The table below lists the mean nearest-neighbour distance, linear thermal expansion coefficient at 300 K and minimum optical phonon frequency of 7 crystals of space group P-4m2 that contain tin, calculated with PET-OMAD-S in UPET.

```
crystal  mean nearest-neighbour distance (Å)  linear thermal expansion at 300 K (×10⁻⁶/K)  min. optical phonon at Γ (cm⁻¹)
GeSnPb2                                2.797                                          4.0                            21.69
Ge2SnPb                                2.680                                          3.3                            20.81
Ge3Sn                                  2.524                                          6.4                            53.94
Si5Sn3                                 2.513                                          3.0                            54.26
SiGe2Sn                                2.479                                          4.5                            55.18
Si2GeSn                                2.466                                          3.7                            77.24
Si7Sn                                  2.390                                          1.9                            65.57
```

Of the crystals listed, GeSnPb2 has the largest mean nearest-neighbour distance, at 2.797 Å, and Si7Sn has the smallest, at 2.390 Å. Across the table, the minimum optical phonon frequency is usually lower where the mean nearest-neighbour distance is larger. The tendency does not hold for GeSnPb2 and Ge2SnPb: GeSnPb2 has the larger mean nearest-neighbour distance of the two, 2.797 Å against 2.680 Å, but its minimum optical phonon frequency, 21.69 cm⁻¹, is higher than that of Ge2SnPb, 20.81 cm⁻¹.